For each of 8 films that contain oxygen, we calculated the ionisation energy and electron affinity with r2SCAN, using VASP, and the results are collected in the table below. Keep in mind that a different method, PBEsol, was used to relax the crystal structures before these calculations were done.

```
crystal        crystal structure                    film  ionisation energy (eV)  electron affinity (eV)
LaYO3(010)                     –  8 Å, La at the surface                     4.4                   1.001
CoAgO2(11-20)               R-3m                   4.3 Å                     4.8                   4.740
La2O3(10-11)               P-3m1                  11.8 Å                     2.1                   0.839
WO3(101)                  P4/ncc                   6.6 Å                     8.8                   6.167
LiInO2(001)             I4_1/amd                   9.3 Å                     5.4                   3.745
MgZn3O4(010)                  Cm                   4.9 Å                     6.0                   3.671
CaO(001)               rock salt                   7.2 Å                     4.2                   0.886
In2O3(0001)                 R-3c                   7.3 Å                     7.0                   4.836
```

Of all the crystals in the table, WO3(101) has the highest ionisation energy, at 8.8 eV, and La2O3(10-11) the lowest ionisation energy, at 2.1 eV. If you sort the table by electron affinity, you will find that a larger electron affinity generally means a higher ionisation energy. One exception is worth pointing out: CoAgO2(11-20) has a larger electron affinity than MgZn3O4(010) (4.740 eV against 3.671 eV), but its ionisation energy is lower, 4.8 eV compared with 6.0 eV.